Computed net spin moment per atom and surface energy across films that contain nickel

For this table we calculated the net spin moment per atom and surface energy of 12 films that contain nickel, using PBEsol as implemented in VASP 6.6.1.

```
crystal,crystal structure,film,net moment per atom (μB),surface energy (J/m²)
FeNi2(110),I4/mmm,5.2 Å,1.39,2.701
MnFeNiPt(11-20),R3m,5.3 Å,1.83,2.267
BaNiF4(010),Cmc2_1,21.6 Å,0.33,0.306
FeCoNi2(110),P4mm,6.9 Å,1.43,2.720
FeCoNi(110),I4mm,6.9 Å,1.69,2.717
LiNiO2(100),C2/m,9.5 Å,0.26,1.220
Fe2Ni(010),Immm,6.8 Å,2.03,2.675
CoNi4(001),C2/m,10.5 Å,0.86,2.737
Mn2CoNi(110),P4/mmm,6.1 Å,2.05,2.405
CoNi(10-10),R-3m,5.6 Å,1.24,2.801
Fe4Ni(010),Fmmm,5.9 Å,2.22,2.681
FeCo2Ni3(100),C2/m,6.0 Å,1.36,2.350
```

Among the crystals in the table, CoNi(10-10) has the highest surface energy at 2.801 J/m², and BaNiF4(010) has the lowest at 0.306 J/m². The net spin moment per atom does not follow the surface energy in any obvious pattern within this set. Of the crystals in the table, 7 contain iron. Their mean surface energy is 2.587 J/m², while the rest average 1.894 J/m².